## Table of substitution energy, distance to the site's neighbours and change in volume per atom for lithium-doped crystals

The table lists 15 lithium-doped crystals. For each, it gives the substitution energy, distance to the site's neighbours and change in volume per atom. The values were calculated with PET-OMat-S in UPET.

| crystal | crystal structure | defect | substitution energy (eV) | mean distance to neighbours (Å) | change in volume (%) |
|---|---|---|---|---|---|
| CdTe | zinc blende | Li-doped, cell of 32 atoms | −0.5 | 2.76 | −1.1 |
| Pd2Pt3 | C2/m | Li-doped, cell of 30 atoms | −1.4 | 2.75 | −0.7 |
| LuAl7Au3 | R-3c | Li-doped, cell of 44 atoms | 1.9 | 2.58 | −0.2 |
| CaCdAu2 | Heusler | Li-doped, cell of 32 atoms | 0.4 | 3.11 | 0.1 |
| Mg4Pd3 | R-3 | Li-doped, cell of 28 atoms | 1.1 | 3.02 | 1.0 |
| MgZn2 | cubic Laves | Li-doped, cell of 24 atoms | −0.4 | 2.59 | −0.2 |
| Ag | P6_3/mmc | Li-doped, cell of 36 atoms | −0.6 | 2.91 | −0.3 |
| MgScB4 | Pmmm | Li-doped, cell of 24 atoms | 0.4 | 2.50 | −0.8 |
| ScSnSe2I | I-4m2 | Li-doped, cell of 25 atoms | −1.5 | 2.97 | −3.0 |
| CaMgF4 | Cmmm | Li-doped, cell of 24 atoms | 5.0 | 2.33 | 2.2 |
| In2Au | antifluorite | Li-doped, cell of 24 atoms | 0.5 | 2.83 | 1.3 |
| MgZn4Se4S | R3m | Li-doped, cell of 30 atoms | −0.4 | 2.53 | 0.8 |
| MgGePb2N4 | I-4 | Li-doped, cell of 32 atoms | 1.1 | 2.12 | −0.8 |
| Cu2GeO4 | I4_1/amd | Li-doped, cell of 28 atoms | −2.4 | 1.98 | −2.8 |
| AuPt | WC type | Li-doped, cell of 36 atoms | −1.8 | 2.82 | −0.9 |

- The substitution energy ranged from −2.4 eV for Li-doped Cu2GeO4 to 5.0 eV for Li-doped CaMgF4.
- A higher substitution energy generally went with a larger change in volume per atom. This was a tendency, not a strict rule.
- Compare Li-doped MgGePb2N4 with Li-doped MgZn4Se4S. The substitution energy of Li-doped MgGePb2N4 was 1.1 eV, that of Li-doped MgZn4Se4S was −0.4 eV. The change in volume per atom came to −0.8 % and 0.8 %. So the change in volume per atom of Li-doped MgGePb2N4 was smaller, against the tendency.